Computed outward shift of the neighbours, defect formation energy and maximum shift of a host atom of point defects in crystals that contain titanium

Each row is one of 9 point defects in crystals that contain titanium. The columns give the outward shift of the neighbours, defect formation energy and maximum shift of a host atom. These are calculated values, obtained with PBEsol in VASP 6.6.1.

\begin{tabular}{lrrrrr}
\hline
crystal & crystal structure & defect & mean outward shift of neighbours (Å) & defect formation energy (eV) & max. shift of a host atom (Å) \\
\hline
TiPtSn & half-Heusler & Pt-on-Ti antisite, cell of 24 atoms & 0.0 & 3.37 & 0.049 \\
Ti4Co7Ge6 & Im-3m & Ti vacancy, cell of 33 atoms & 0.0 & 2.86 & 0.131 \\
Ti2CoNi3Si6 & Amm2 & Ni vacancy (site 1 of 2), cell of 23 atoms & -0.1 & 2.14 & 0.314 \\
Ti2AlCu & Pmmm & Ti-on-Al antisite, cell of 32 atoms & 0.0 & 1.15 & 0.039 \\
LiTi2O4 & spinel & Li-on-Ti antisite, cell of 28 atoms & 0.1 & 1.07 & 0.143 \\
TiNbH4 & R-3m & H vacancy (4-fold site), cell of 23 atoms & 0.0 & 0.73 & 0.029 \\
TiZn3 & Cu3Au type & Ti-on-Zn antisite, cell of 32 atoms & 0.0 & 0.05 & 0.046 \\
HfTi3N4 & Pm-3m & Ti-on-Hf antisite, cell of 32 atoms & 0.0 & -0.16 & 0.036 \\
TiNbRu2O8 & Cmm2 & Nb-on-Ru antisite (site 1 of 2), cell of 24 atoms & 0.0 & -5.09 & 0.239 \\
\hline
\end{tabular}

The maximum shift of a host atom does not follow the defect formation energy in any clear way in these data. The Ni vacancy in Ti2CoNi3Si6 has the largest maximum shift of a host atom in the table, 0.314 Å. The H vacancy in TiNbH4 has the smallest maximum shift of a host atom, 0.029 Å.